### Poisson's ratio, transverse speed of sound, Young's modulus and longitudinal speed of sound of crystals of three elements

Calculations with PET-MAD-S 1.6 in UPET supply the Poisson's ratio, transverse speed of sound, Young's modulus and longitudinal speed of sound of 19 crystals of three elements, which the following table sets side by side.

| crystal | structure | Poisson's ratio | transverse speed of sound (km/s) | Young's modulus (GPa) | longitudinal speed of sound (km/s) |
|---|---|---|---|---|---|
| Sc4InN5 | C2/m | 0.20 | 5.170 | 337.07 | 8.5 |
| GaAlN2 | P-4m2 | 0.25 | 5.057 | 302.52 | 8.7 |
| Ga2BN3 | R3 | 0.26 | 4.927 | 347.26 | 8.6 |
| AlCuO2 | P6_3/mmc | 0.28 | 4.260 | 237.75 | 7.7 |
| Zr3InN4 | Pm-3m | 0.27 | 3.934 | 293.34 | 7.0 |
| TaNb2P3 | Cm | 0.23 | 3.773 | 280.21 | 6.4 |
| ZrSi3Ge4 | Cm | 0.24 | 3.087 | 122.02 | 5.3 |
| Ga5In3C6 | Pm | 0.28 | 2.978 | 142.35 | 5.4 |
| Al7Sb6As | R3m | 0.27 | 2.608 | 71.57 | 4.7 |
| Ga3InAs4 | P-43m | 0.25 | 2.592 | 89.86 | 4.5 |
| Ga7Sb6As | R3m | 0.25 | 2.372 | 76.98 | 4.1 |
| AlGa4Sb5 | R3m | 0.26 | 2.307 | 70.27 | 4.1 |
| TiSnO3 | P2_1/m | 0.21 | 2.241 | 59.41 | 3.7 |
| Na2CdSi | F-43m | 0.30 | 2.164 | 46.15 | 4.1 |
| YPdGe | half-Heusler | 0.35 | 2.118 | 82.53 | 4.4 |
| Ga6Bi5Sb | Cm | 0.26 | 1.895 | 62.73 | 3.3 |
| AlCuPt2 | I-4m2 | 0.38 | 1.825 | 130.63 | 4.2 |
| InCu2Sb | P-6m2 | 0.36 | 1.796 | 70.66 | 3.8 |
| Cd3SeS2 | I-4m2 | 0.38 | 1.707 | 40.43 | 3.9 |

The highest transverse speed of sound belongs to Sc4InN5 (5.170 km/s) and the lowest to Cd3SeS2 (1.707 km/s). Crystals with a higher transverse speed of sound mostly have a higher longitudinal speed of sound as well. The trend does not hold for TiSnO3 and AlCuPt2. The transverse speed of sound of TiSnO3 (2.241 km/s) exceeds that of AlCuPt2 (1.825 km/s), while the longitudinal speed of sound of TiSnO3 (3.7 km/s) is lower than the 4.2 km/s of AlCuPt2. A further counterexample comes from Ga7Sb6As and YPdGe. Ga7Sb6As carries the higher transverse speed of sound (2.372 km/s against 2.118 km/s), and still its longitudinal speed of sound comes out lower, at 4.1 km/s compared with 4.4 km/s for YPdGe. On average, the transverse speed of sound comes to 4.772 km/s for the 4 crystals that contain nitrogen and to 2.515 km/s for the rest.